**Notes on volume per atom, lattice thermal conductivity at 300 K and formation energy in crystals of three elements**

Below are 16 crystals of three elements with their volume per atom, lattice thermal conductivity at 300 K and formation energy. All values were calculated in UPET at the PET-MAD-S 1.6 level.

```
crystal,volume per atom (Å³),lattice thermal conductivity at 300 K (W/(m K)),formation energy (eV/atom)
Ge2SiN4 (R3m),9.3,40.37,-0.395
Mg3BN3 (P4/mmm),10.7,16.88,-1.021
Sc3GaN4 (R-3m),10.8,8.38,-1.713
Mg2SbN3 (Cmc2_1),13.6,39.26,-0.545
CaHgF4 (P4/mmm),13.9,2.92,-2.955
LaSF (P4/nmm),19.1,4.77,-3.502
Zn2SeS (P-4m2),21.1,19.31,-0.938
Ga5As3P2 (R3m),21.7,30.05,-0.465
Ga3AlAs4 (Amm2),22.8,31.50,-0.486
ScAlP2 (P3m1),23.4,13.13,-0.881
MgPbSe2 (R-3m),24.9,1.54,-1.044
Ga2In3As5 (Imm2),26.1,14.83,-0.392
Cd4SeS3 (Pmm2),26.2,7.80,-0.809
RbNaS (P4/nmm),27.6,1.88,-1.310
Ga7Sb6As (R3m),28.0,22.37,-0.253
RbCaAs (P4/nmm),35.0,1.58,-1.046
```

Where the formation energy is higher, the lattice thermal conductivity at 300 K tends to be higher as well. Compare MgPbSe2 with LaSF: MgPbSe2 has the higher formation energy (−1.044 eV/atom against −3.502 eV/atom) but the lower lattice thermal conductivity at 300 K (1.54 W/(m K) against 4.77 W/(m K)). The same happens with Ga2In3As5 against Mg2SbN3. Ga2In3As5 shows the higher formation energy, −0.392 eV/atom to −0.545 eV/atom, while its lattice thermal conductivity at 300 K of 14.83 W/(m K) is lower than the 39.26 W/(m K) of Mg2SbN3. The 4 crystals that contain nitrogen have a mean lattice thermal conductivity at 300 K of 26.22 W/(m K), the others one of 12.64 W/(m K). Ge2SiN4 and Ga2In3As5 have nearly the same formation energy (−0.395 eV/atom and −0.392 eV/atom) but clearly different lattice thermal conductivities at 300 K (40.37 W/(m K) and 14.83 W/(m K)).